### A worked example: surface energy and net spin moment per atom in films with (10-10) faces

Here we look at 16 films with (10-10) faces. For each one, the surface energy and net spin moment per atom were computed with PBE, using GPAW 26.7.0, and the results are collected in the table.

```
crystal,crystal structure,film,surface energy (J/m²),net moment per atom (μB)
Co2Rh(10-10),CdI2 type,11.3 Å,2.2,1.40
FeNi(10-10),R-3m,4.4 Å,2.2,1.80
Fe2Si(10-10),P-3m1,6.8 Å,2.1,1.13
Fe2Ni(10-10),P-3m1,7.0 Å,2.1,1.94
NiCu(10-10),R-3m,4.4 Å,1.9,0.23
NiPt(10-10),R-3m,5.5 Å,1.9,0.60
FeGe(10-10),P6/mmm,7.2 Å,1.3,0.86
Al2Co(10-10),P-3m1,9.5 Å,1.1,0.44
CoAg(10-10),R-3m,4.7 Å,1.1,0.90
CrSb(10-10),NiAs type,3.5 Å,0.9,1.55
MnFeTe2(10-10),P-3m1,14.4 Å,0.6,1.28
MnNiTe2(10-10),P-3m1,3.5 Å,0.4,0.99
CrTe(10-10),NiAs type,3.6 Å,0.4,2.00
MnZnTe2(10-10),P-3m1,14.2 Å,0.2,1.20
CrGeTe2(10-10),P-3m1,7.2 Å,0.2,0.99
RbMnBr3(10-10),P6_3/mmc,19.8 Å,0.1,1.00
```

Knowing the surface energy of a crystal in this table tells you little about its net spin moment per atom. The 3 crystals that contain chromium have a mean net spin moment per atom of 1.51 μB. For the others the mean is 1.06 μB. For net spin moment per atom, the table runs from 0.23 μB for NiCu(10-10) up to 2.00 μB for CrTe(10-10).